Elastic constant C13, elastic constant C12 and band gap for a set of crystals of space group R3m

The table below lists the elastic constant C13, elastic constant C12 and band gap of 8 crystals of space group R3m, all calculated with LDA in CP2K.

```
crystal,C13 (GPa),C12 (GPa),band gap (eV)
Al3GaBiAs3,32,43.9,0.000
ScInGeTe4,24,31.7,0.000
Al2PN,66,63.3,0.000
Sc2Te2Se,15,23.5,0.340
SiSnSb2,4,13.3,0.000
GaSbTe3,29,38.8,0.000
GeSn2C,43,50.0,0.000
SbAsTe2Se,27,24.1,0.258
```

The elastic constant C13 ranges from 4 GPa for SiSnSb2 to 66 GPa for Al2PN. If the crystals are compared in pairs, the one with the higher elastic constant C13 mostly has the higher elastic constant C12 too. SbAsTe2Se and ScInGeTe4 go against this trend. SbAsTe2Se has the higher elastic constant C13 of the two (27 GPa against 24 GPa), yet its elastic constant C12, 24.1 GPa, is lower than that of ScInGeTe4, 31.7 GPa. Taking the 3 crystals that contain antimony as one group and the rest as another, the mean elastic constant C13 comes to 20 GPa and 36 GPa.